This section reports the electron affinity and band gap of 8 films that contain aluminium. The values were calculated with GPAW, using PBE+D3. All structures were relaxed beforehand with PBEsol, and these geometries were kept for the present calculations.

```
crystal	crystal structure	film	electron affinity (eV)	band gap (eV)
AlGaInP3(11-20)	P3m1	5.9 Å	4.91	0.56
AlGaInSb3(010)	Cm	13.3 Å	3.74	0.70
AlGa2SbAs2(11-20)	P3m1	8.3 Å	4.04	0.85
AlGa2As2P(100)	I-4m2	4.0 Å	3.72	1.69
AlP(11-20)	wurtzite	7.7 Å	3.84	1.92
KAlTe2(101)	I4/mcm	8.0 Å	2.73	2.00
AlGaPN(010)	Cm	3.5 Å	3.10	2.69
AlN(10-10)	wurtzite	13.5 Å	2.86	2.80
```

The smallest electron affinity was calculated for KAlTe2(101), 2.73 eV, whereas AlGaInP3(11-20) reaches the largest electron affinity in the set, 4.91 eV. The band gaps roughly run against the electron affinities, with the smaller band gaps found mostly among the crystals of larger electron affinity. A counterexample is AlGa2SbAs2(11-20), whose electron affinity (4.04 eV) is larger than that of AlGaInSb3(010) (3.74 eV) but whose band gap (0.85 eV) is larger than the value for AlGaInSb3(010) (0.70 eV). Averaged over the 5 crystals that contain gallium, the electron affinity is 3.90 eV. For the remaining crystals the mean is 3.14 eV.